### Calculated shear modulus, elastic constant C13, elastic constant C44 and elastic constant C12 of crystals that contain mercury

For this exercise I calculated the shear modulus, elastic constant C13, elastic constant C44 and elastic constant C12 of 12 crystals that contain mercury with PET-MAD-S 1.6, running UPET, and collected the results in the table below. Calculations of this kind do not tell us whether all of these crystals can be made, and some of them exist only on paper.

```json
[
  {"crystal": "HgSnN2 (R3m)", "shear modulus (GPa)": 30.5, "C13 (GPa)": 77.41, "C44 (GPa)": 28, "C12 (GPa)": 76.00},
  {"crystal": "Cu2HgSiTe4 (I-4)", "shear modulus (GPa)": 21.0, "C13 (GPa)": 45.29, "C44 (GPa)": 30, "C12 (GPa)": 44.18},
  {"crystal": "Ag2HgSnSe4 (I-42m)", "shear modulus (GPa)": 10.2, "C13 (GPa)": 43.58, "C44 (GPa)": 16, "C12 (GPa)": 43.16},
  {"crystal": "Zn5HgTe3S3 (P3m1)", "shear modulus (GPa)": 24.5, "C13 (GPa)": 33.28, "C44 (GPa)": 21, "C12 (GPa)": 40.18},
  {"crystal": "Cd3HgTe2SeS (P3m1)", "shear modulus (GPa)": 11.1, "C13 (GPa)": 31.42, "C44 (GPa)": 8, "C12 (GPa)": 36.79},
  {"crystal": "HgGeTe2 (R-3m)", "shear modulus (GPa)": 15.3, "C13 (GPa)": 34.97, "C44 (GPa)": 9, "C12 (GPa)": 34.85},
  {"crystal": "Hg5SeS4 (I-4m2)", "shear modulus (GPa)": 12.3, "C13 (GPa)": 48.19, "C44 (GPa)": 20, "C12 (GPa)": 34.43},
  {"crystal": "Zn2Hg4Te3S3 (P3m1)", "shear modulus (GPa)": 15.2, "C13 (GPa)": 35.70, "C44 (GPa)": 14, "C12 (GPa)": 33.86},
  {"crystal": "Zn2HgSn3P6 (P-4m2)", "shear modulus (GPa)": 35.5, "C13 (GPa)": 49.95, "C44 (GPa)": 49, "C12 (GPa)": 28.46},
  {"crystal": "Hg5TeSe4 (I-4m2)", "shear modulus (GPa)": 12.5, "C13 (GPa)": 39.80, "C44 (GPa)": 20, "C12 (GPa)": 26.16},
  {"crystal": "Mg2Zn2HgSe5 (I-4m2)", "shear modulus (GPa)": 20.5, "C13 (GPa)": 43.97, "C44 (GPa)": 28, "C12 (GPa)": 26.12},
  {"crystal": "La4ZnHgSe8 (I-4)", "shear modulus (GPa)": 16.4, "C13 (GPa)": 35.71, "C44 (GPa)": 14, "C12 (GPa)": 21.28}
]
```

The shear modulus ranges from 10.2 GPa for Ag2HgSnSe4 up to 35.5 GPa for Zn2HgSn3P6. On the whole, shear modulus rises with elastic constant C44 in this table, though not in every case. Not every pair fits. The shear modulus of Ag2HgSnSe4 is lower than that of HgGeTe2 (10.2 GPa against 15.3 GPa), although the elastic constant C44 of Ag2HgSnSe4 is higher (16 GPa against 9 GPa).